Crystals of four elements: shear modulus and density

The following table contains calculated shear modulus and density for 8 crystals of four elements. The calculations used PBE as implemented in GPAW.

| crystal | shear modulus (GPa) | density (g/cm³) |
|---|---|---|
| ScGaInN3 (P3m1) | 107 | 6.590 |
| Sr2ZrTiO6 (Fm-3m) | 95 | 5.124 |
| Sr2HfPbO6 (Fm-3m) | 71 | 7.318 |
| AlIn2As2P (Cm) | 32 | 4.615 |
| ZnCdSeS (Pmm2) | 22 | 4.877 |
| KNaGeF6 (F-43m) | 17 | 2.904 |
| Na3Li4AgSe4 (P-43m) | 13 | 3.253 |
| CaMgAsI (Pmm2) | 5 | 2.961 |

ScGaInN3 has the highest shear modulus in the table, 107 GPa. The lowest value, 5 GPa, belongs to CaMgAsI. Where the shear modulus is higher, the density is mostly higher too. Contrary to this tendency, the density of ScGaInN3 (6.590 g/cm³) is lower than that of Sr2HfPbO6 (7.318 g/cm³), even though the shear modulus of ScGaInN3 (107 GPa) is higher than that of Sr2HfPbO6 (71 GPa).